### Computed longitudinal speed of sound, Young's modulus and density, crystals that contain germanium

Given: the longitudinal speed of sound, Young's modulus and density of 12 crystals that contain germanium, as calculated with GFN1-xTB in tblite 0.8.0.

| crystal | longitudinal speed of sound (km/s) | Young's modulus (GPa) | density (g/cm³) |
|---|---|---|---|
| Ge5Sn4Pb (R3m) | 3.7 | 51 | 5.9 |
| Si4Ge5Pb (I-4m2) | 4.9 | 81 | 4.6 |
| Si5Ge6Sn (Pmm2) | 5.5 | 93 | 4.0 |
| Si5Ge2Sn2C (Cm) | 5.7 | 95 | 4.2 |
| Si6GeSn5 (P3m1) | 4.5 | 52 | 4.4 |
| Si2Ge3Sn (C222_1) | 5.2 | 88 | 4.5 |
| Si5Ge5Sn2 (Cm) | 5.2 | 86 | 4.2 |
| Ge7Sn (Cm) | 4.5 | 76 | 5.2 |
| Si4Ge5Sn (Imm2) | 5.4 | 92 | 4.1 |
| Si6Ge5Sn (P31m) | 5.7 | 94 | 3.8 |
| SiGeSn2 (Imm2) | 4.3 | 59 | 5.0 |
| Ge5Sn7 (P3m1) | 3.7 | 36 | 5.6 |

The highest density belongs to Ge5Sn4Pb, at 5.9 g/cm³, and the lowest density to Si6Ge5Sn, at 3.8 g/cm³. As a tendency, the longitudinal speed of sound is lower where the density is higher. The tendency does not hold for Si4Ge5Pb against Si6GeSn5. With a density of 4.6 g/cm³ against 4.4 g/cm³, Si4Ge5Pb still has a longitudinal speed of sound of 4.9 km/s, which is higher than the 4.5 km/s of Si6GeSn5. Averaged over the 9 crystals that contain silicon, the density is 4.3 g/cm³, against 5.6 g/cm³ for the others.